## Crystals that contain bismuth: band gaps

Using LDA as implemented in the unnamed plane-wave code, the band gaps were computed for 8 crystals that contain bismuth. The table summarizes these values. Unlike the other columns, the mean atomic mass is not calculated but is fixed by the chemical formula.

| crystal | mean atomic mass (u) | band gap (eV) |
|---|---|---|
| BiVO4 (I4_1/a) | 53.99 | 2.0 |
| Bi4Ge3O12 (I-43d) | 65.57 | 3.6 |
| BiCl3 (Pnma) | 78.83 | 2.9 |
| PbBiBrO2 (I4mm) | 105.62 | 1.6 |
| BiSe (P-3m1) | 143.98 | 0.0 |
| In2Bi (P-6m2) | 146.21 | 0.0 |
| Bi2Te3 (R-3m) | 160.15 | 0.1 |
| SnBi3 (I4/mmm) | 186.41 | 0.0 |

A higher mean atomic mass usually goes together with a smaller band gap in this table. Not every pair follows this rule. With 160.15 u against 143.98 u, Bi2Te3 has a higher mean atomic mass than BiSe, but its band gap is larger: 0.1 eV compared with 0.0 eV. The mean band gap is 2.4 eV among the 3 crystals that contain oxygen and 0.6 eV among those that do not.